Below are calculated values of distance to the site's neighbours, change in volume per atom and substitution energy for 16 chlorine-doped crystals. All calculations used r2SCAN in the unnamed plane-wave code.

```
crystal	crystal structure	defect	mean distance to neighbours (Å)	change in volume (%)	substitution energy (eV)
GeSnO4	P2/c	Cl-doped, cell of 24 atoms	2.36	7.671	5.04
PbSe2	I4/mcm	Cl-doped, cell of 24 atoms	2.96	0.369	-0.36
CdGeP2	I-42d	Cl-doped, cell of 32 atoms	2.77	1.827	0.25
CdHg2Se2S	Cmc2_1	Cl-doped, cell of 36 atoms	2.89	2.033	-0.20
Mg2ZnCd2S5	Imm2	Cl-doped, cell of 30 atoms	2.68	2.014	1.32
ZnCu2GeS4	Pmn2_1	Cl-doped, cell of 32 atoms	2.53	1.744	0.64
CaCu2O3	Pmmn	Cl-doped, cell of 48 atoms	2.13	2.590	2.05
SrSnO3	Imma	Cl-doped, cell of 40 atoms	2.46	4.735	3.81
Mg2ZnCdO4	P4/mmm	Cl-doped, cell of 32 atoms	2.45	5.992	4.51
Nb6AlSiC4	P-6m2	Cl-doped, cell of 48 atoms	2.51	2.281	2.78
Zn2GaAgSe4	I-42m	Cl-doped, cell of 32 atoms	2.66	1.183	0.98
CaCuO2	P4/mmm	Cl-doped, cell of 32 atoms	2.12	4.413	2.09
Cu4O3	I4_1/amd	Cl-doped, cell of 28 atoms	2.16	5.889	2.60
W2MoN3	R32	Cl-doped, cell of 24 atoms	2.44	4.831	4.48
WC	Immm	Cl-doped, −1.5% biaxial strain in the (110) plane, cell of 32 atoms	2.49	3.727	2.84
Zr2CN	R-3m	Cl-doped, cell of 32 atoms	2.54	2.257	1.23
```

Sorting by change in volume per atom shows a tendency: a larger change in volume per atom is usually paired with a smaller distance to the site's neighbours. The tendency does not hold for Cl-doped Mg2ZnCdO4 and Cl-doped CaCu2O3. Although Cl-doped Mg2ZnCdO4 has the larger change in volume per atom, 5.992 % against 2.590 %, its distance to the site's neighbours of 2.45 Å is larger than the 2.13 Å of Cl-doped CaCu2O3.

Of all entries, Cl-doped PbSe2 has the largest distance to the site's neighbours (2.96 Å). The smallest belongs to Cl-doped CaCuO2 (2.12 Å). The 3 crystals that contain selenium have a mean distance to the site's neighbours of 2.84 Å. The others average 2.43 Å. The defects are neutral. Their energies are for atoms exchanged with the pure elements.